We used VASP 6.6.1 with PBEsol to calculate the density of states near the Fermi level and mean nearest-neighbour distance of 11 crystals of space group I4_1/amd. The table shows the values.

| crystal | DOS within 0.2 eV of the Fermi level (states/eV per atom) | mean nearest-neighbour distance (Å) |
|---|---|---|
| TaO2 | 0.224 | 2.005 |
| Ti2N | 0.416 | 2.031 |
| FeCo | 1.191 | 2.439 |
| Al2Ir | 0.393 | 2.584 |
| TiV | 1.960 | 2.664 |
| TiNb | 1.677 | 2.798 |
| TiTa | 1.713 | 2.807 |
| Cd2AgSn2 | 0.393 | 2.847 |
| AlSb | 0.518 | 2.869 |
| Bi2Se | 0.235 | 2.938 |
| ThPb | 0.971 | 3.289 |

The mean nearest-neighbour distance shows no clear trend with the density of states near the Fermi level. Averaged over the 4 crystals that contain titanium, the density of states near the Fermi level is 1.442 states/eV per atom. The other crystals average 0.561 states/eV per atom.